Below are band gap, minimum optical phonon frequency and maximum zone-centre phonon frequency without LO shift for 10 crystals that contain lead, as obtained from calculations with r2SCAN+rVV10 in the unnamed code.

| crystal | structure | band gap (eV) | min. optical phonon at Γ (cm⁻¹) | max. phonon at Γ, no LO shift (cm⁻¹) |
|---|---|---|---|---|
| ZnPbTe2 | P6_3mc | 0.70 | 19 | 188.7 |
| Pb2SeS | R-3m | 0.57 | 49 | 194.1 |
| Ge3Pb | P-4m2 | 0.00 | 45 | 248.1 |
| ZnPbS2 | P6_3mc | 1.04 | 24 | 353.8 |
| BePbS2 | I4/mcm | 0.00 | −58 | 491.2 |
| SiPbS4 | P-4m2 | 0.90 | 30 | 570.0 |
| La2HfPbO6 | R-3 | 2.51 | 72 | 668.3 |
| TiSnPb2O6 | P4mm | 2.79 | 38 | 772.3 |
| ScPb2SbO6 | P4/mmm | 2.74 | −131 | 801.8 |
| Sr2HfPbO6 | Fm-3m | 3.34 | −189 | 829.6 |

Separating the 4 crystals that contain oxygen from the others gives mean band gaps of 2.84 eV and 0.54 eV, respectively. The data show a tendency for band gap to increase with maximum zone-centre phonon frequency without LO shift: entries with a higher maximum zone-centre phonon frequency without LO shift mostly have a larger band gap. Compared with ZnPbTe2, BePbS2 has a higher maximum zone-centre phonon frequency without LO shift (491.2 cm⁻¹ against 188.7 cm⁻¹) but a smaller band gap (0.00 eV against 0.70 eV), contrary to the tendency. Table note: a negative phonon frequency is an imaginary frequency. Its presence means the structure is not stable in this form.